For 7 crystals of four elements, we calculated the effective electron mass and band gap with LDA, using GPAW. The results are collected in the table below. Relaxation of the crystal structures had been carried out earlier, with PBEsol. The column for the mean atomic mass is derived from the formula rather than from the calculations.

| crystal | structure | electron mass (mₑ) | band gap (eV) | mean atomic mass (u) |
|---|---|---|---|---|
| Ba2LaAsO6 | Fm-3m | 0.54 | 3.622 | 58.4 |
| Mg4SiSnO8 | P3m1 | 0.42 | 2.899 | 26.6 |
| Sr2LaNbO6 | Pmm2 | 0.54 | 2.315 | 50.3 |
| CsLiTa2O6 | Fm-3m | 0.39 | 2.003 | 59.8 |
| Ca6As3Br2Cl | P31m | 0.28 | 1.602 | 55.0 |
| CaTa4Sn3O14 | R-3m | 0.90 | 1.242 | 61.1 |
| MgZn3Hg2S6 | Cm | 0.13 | 0.777 | 67.8 |

Crystals with a higher mean atomic mass tend to have a smaller band gap, although the trend is not strict. Compared with Sr2LaNbO6, Ba2LaAsO6 has a higher mean atomic mass (58.4 u versus 50.3 u) but a band gap that is larger (3.622 eV versus 2.315 eV), contrary to the general tendency. The largest band gap in the table belongs to Ba2LaAsO6 (3.622 eV), and the smallest to MgZn3Hg2S6 (0.777 eV).